The following table collects mean nearest-neighbour distance and density for 9 crystals that contain hafnium. These are calculated values, obtained with PET-OMat-S using UPET. Unlike the other columns, the mean atomic mass does not come from the calculations but from the formula of each crystal.

| crystal | mean atomic mass (u) | mean nearest-neighbour distance (Å) | density (g/cm³) |
|---|---|---|---|
| Li2HfCoP2 (P-4m2) | 52 | 2.5267 | 5.38 |
| Na2HfMoO6 (R3) | 42 | 2.0423 | 5.65 |
| Hf2Al4C5 (R-3m) | 48 | 2.0869 | 6.65 |
| La2Hf2O7 (Fd-3m) | 68 | 2.1625 | 7.86 |
| Hf3TiO8 (Immm) | 59 | 2.0294 | 8.07 |
| MgHfN2 (I4_1/amd) | 58 | 2.2011 | 8.49 |
| Hf3Ti2Ga3 (P6_3/mcm) | 105 | 2.7411 | 9.52 |
| HfInN2 (P4/mmm) | 80 | 2.3158 | 10.57 |
| Hf2CrN3 (P-3m1) | 75 | 2.1768 | 11.75 |

Among the crystals in the table, Hf2CrN3 has the highest density (11.75 g/cm³), and Li2HfCoP2 has the lowest density (5.38 g/cm³). If we compare the mean atomic mass with the density, we see a general tendency for a higher mean atomic mass to come with a higher density. An exception is La2Hf2O7. Its mean atomic mass (68 u) is higher than that of MgHfN2 (58 u), while its density (7.86 g/cm³) is lower than that of MgHfN2 (8.49 g/cm³). La2Hf2O7 has heavier atoms than MgHfN2, yet it is less dense. This follows from the room its atoms occupy, 14.34 Å³ per atom against 11.29 Å³, since density is the mean atomic mass divided by the volume per atom. On average, the density is 10.27 g/cm³ for the 3 crystals that contain nitrogen and 7.19 g/cm³ for the rest.